The table below lists the electron affinity and ionisation energy of 11 films that contain oxygen, all calculated with PBE in GPAW. The structures themselves come from an earlier relaxation with r2SCAN.

<table>
<tr><th>crystal</th><th>crystal structure</th><th>film</th><th>electron affinity (eV)</th><th>ionisation energy (eV)</th></tr>
<tr><td>Au2O3(010)</td><td>Fdd2</td><td>9.6 Å</td><td>5.8</td><td>6.0</td></tr>
<tr><td>CdO(110)</td><td>zinc blende</td><td>10.8 Å</td><td>5.2</td><td>5.7</td></tr>
<tr><td>AlAgO2(010)</td><td>Pna2_1</td><td>10.3 Å</td><td>5.0</td><td>5.8</td></tr>
<tr><td>PbSbAsO6(11-20)</td><td>P312</td><td>7.8 Å</td><td>4.3</td><td>6.8</td></tr>
<tr><td>HfSnO4(100)</td><td>C2/m</td><td>15.8 Å</td><td>4.1</td><td>5.8</td></tr>
<tr><td>ScTaO4(100)</td><td>I-4m2</td><td>7.8 Å</td><td>3.7</td><td>7.1</td></tr>
<tr><td>ZrGeO4(001)</td><td>I4_1/a</td><td>10.5 Å</td><td>3.6</td><td>7.5</td></tr>
<tr><td>SrBiIO2(100)</td><td>Cmcm</td><td>5.9 Å</td><td>3.6</td><td>6.1</td></tr>
<tr><td>NaNO2(110)</td><td>Imm2</td><td>6.1 Å</td><td>2.9</td><td>5.7</td></tr>
<tr><td>HfO2(100)</td><td>P4_2/nmc</td><td>3.6 Å</td><td>2.1</td><td>6.1</td></tr>
<tr><td>RbO(010)</td><td>Immm</td><td>11.9 Å</td><td>1.5</td><td>2.5</td></tr>
</table>

At the top stands Au2O3(010), whose electron affinity of 5.8 eV is the largest in the table. At the other end lies RbO(010), at 1.5 eV. No clear link between electron affinity and ionisation energy emerges from these rows.